## Data set of crystals that contain bismuth with volume per atom and density

With PET-OMAD-S+D3(BJ) in UPET 0.3.1, the volume per atom and density were calculated for 10 crystals that contain bismuth. The table collects the results. Unlike the other columns, the mean atomic mass was not calculated but taken from the formula.

\begin{tabular}{lrrr}
\hline
crystal & volume per atom (Å³) & mean atomic mass (u) & density (g/cm³) \\
\hline
GaWBiO6 (P312) & 12.44 & 62 & 8.3 \\
KSrHfBiO6 (F-43m) & 13.78 & 61 & 7.4 \\
TaBiO4 (I4\_1/amd) & 15.35 & 76 & 8.2 \\
NbBiC2 (P6\_3mc) & 17.31 & 81 & 7.8 \\
CaBiS2F (P4/nmm) & 20.18 & 66 & 5.5 \\
BiSb3S6 (R3m) & 22.74 & 77 & 5.6 \\
Bi4Sb4Te6SeS5 (Pm) & 26.93 & 116 & 7.2 \\
Mg3BiAs2P (P-6m2) & 28.17 & 66 & 3.9 \\
BiSbTe2Se (R3m) & 28.90 & 133 & 7.6 \\
Bi3SbTe6 (Cm) & 31.08 & 151 & 8.1 \\
\hline
\end{tabular}

A higher mean atomic mass usually goes with a larger volume per atom in this table, with some exceptions. Not every pair follows this. NbBiC2 has a higher mean atomic mass than Mg3BiAs2P, 81 u against 66 u, yet its volume per atom is smaller: 17.31 Å³ against 28.17 Å³. At the top end of the volume per atom range stands Bi3SbTe6 with 31.08 Å³. The bottom end is GaWBiO6 with 12.44 Å³.